Here we give calculated surface energy and mean nearest-neighbour distance for 10 films with (100) faces. All values come from CHGNet 0.3.0 runs in the chgnet package.

| crystal | crystal structure | film | surface energy (J/m²) | mean nearest-neighbour distance (Å) |
|---|---|---|---|---|
| Y3Ru(100) | Pnma | 7.2 Å | 0.715 | 2.83 |
| NiPt(100) | C2/m | 8.7 Å | 1.242 | 2.56 |
| VPd3(100) | I4/mmm | 3.8 Å | 1.045 | 2.53 |
| NiCu(100) | C2/m | 9.9 Å | 1.582 | 2.45 |
| ZrHfO4(100) | Cmmm | 6.8 Å | 0.697 | 2.00 |
| HfO2(100) | I4_1/amd | 4.0 Å | 0.801 | 1.99 |
| IrWO4(100) | Cmmm | 6.5 Å | 0.866 | 1.99 |
| NaTaO3(100) | Cmcm | 7.2 Å | 0.259 | 1.97 |
| TiNbO4(100) | I-4m2 | 7.8 Å | 0.433 | 1.93 |
| TiIrO4(100) | Cmmm | 6.4 Å | 0.693 | 1.92 |

Of all entries, NiCu(100) has the highest surface energy, at 1.582 J/m², and NaTaO3(100) the lowest, at 0.259 J/m². On the whole, entries whose mean nearest-neighbour distance is larger also show a higher surface energy.

Compare Y3Ru(100) and NiCu(100): Y3Ru(100) has the larger mean nearest-neighbour distance, 2.83 Å against 2.45 Å, yet its surface energy of 0.715 J/m² is lower than the 1.582 J/m² found for NiCu(100). Mean surface energy: 0.625 J/m² for the 6 crystals that contain oxygen, 1.146 J/m² for the others.